We calculated the electron affinity and minimum direct gap of 9 films that contain sulfur. The method was r2SCAN, and the program was the unnamed code. The results are in the table.

| crystal | crystal structure | film | electron affinity (eV) | minimum direct gap (eV) |
|---|---|---|---|---|
| Ca6Pb4S5F10(11-20) | – | 10 Å, Pb at the surface | 2.56 | 2.64 |
| Pb3Se2S(010) | Immm | 6.0 Å | 2.81 | 1.79 |
| MgCdS2(11-20) | P3m1 | 12.2 Å | 3.70 | 2.81 |
| Zn2Cd2HgS5(11-20) | R3m | 4.0 Å | 3.72 | 2.46 |
| ZnCdSeS(11-20) | R3m | 8.0 Å | 3.96 | 2.15 |
| HgGeS(11-20) | P3m1 | 7.1 Å | 4.15 | 1.47 |
| AgGaS2(110) | I-42d | 14.0 Å | 4.21 | 2.02 |
| Ag3AsS4(100) | Pmn2_1 | 11.6 Å | 4.49 | 1.41 |
| CdHgS2(100) | Pna2_1 | 14.3 Å | 4.80 | 1.16 |

A larger electron affinity generally went with a smaller minimum direct gap. This was a tendency, not a strict rule. Zn2Cd2HgS5(11-20) went against this. Its electron affinity was larger than that of Pb3Se2S(010) (3.72 eV against 2.81 eV). Yet its minimum direct gap was larger: 2.46 eV against 1.79 eV. Of all the crystals, CdHgS2(100) reached the largest electron affinity: 4.80 eV. Ca6Pb4S5F10(11-20) had the smallest electron affinity: 2.56 eV.